The following table gives calculated values of band gap and minimum optical phonon frequency for 12 crystals that contain chlorine. All calculations used optB88-vdW and were run in CP2K 2026.2.

```
crystal     structure  band gap (eV)  min. optical phonon at Γ (cm⁻¹)
AuBiCl4          C2/m           0.94                             −133
CaPCl            I4mm           0.00                             −118
SrPCl            I4mm           0.00                             −110
CuBiTeCl2        Cmcm           1.17                              −42
LiCuBrCl         P3m1           0.98                               25
In4P3Cl3          P-1           0.00                               26
CdHgAsCl         P3m1           0.00                               32
LiCuCl2        P4/mmm           0.30                               45
Cs2PdBr3Cl       Amm2           1.21                               54
Cs2AlAgCl6      Fm-3m           2.29                               58
CaCl2            Pnnm           5.39                               65
CdCl2            R-3m           3.21                              130
```

- A larger band gap mostly goes with a higher minimum optical phonon frequency in this table.
- An exception: AuBiCl4 has a larger band gap than In4P3Cl3 (0.94 eV and 0.00 eV), but the minimum optical phonon frequency of AuBiCl4, −133 cm⁻¹, is lower than that of In4P3Cl3, 26 cm⁻¹.
- The tendency fails for CuBiTeCl2 and CdHgAsCl too. Although the band gap of CuBiTeCl2, 1.17 eV, is larger than that of CdHgAsCl, 0.00 eV, the minimum optical phonon frequency of CuBiTeCl2, −42 cm⁻¹, is lower than that of CdHgAsCl, 32 cm⁻¹.

A phonon frequency reported as negative in the table is an imaginary frequency. We conclude that the structure cannot be stable in the form considered.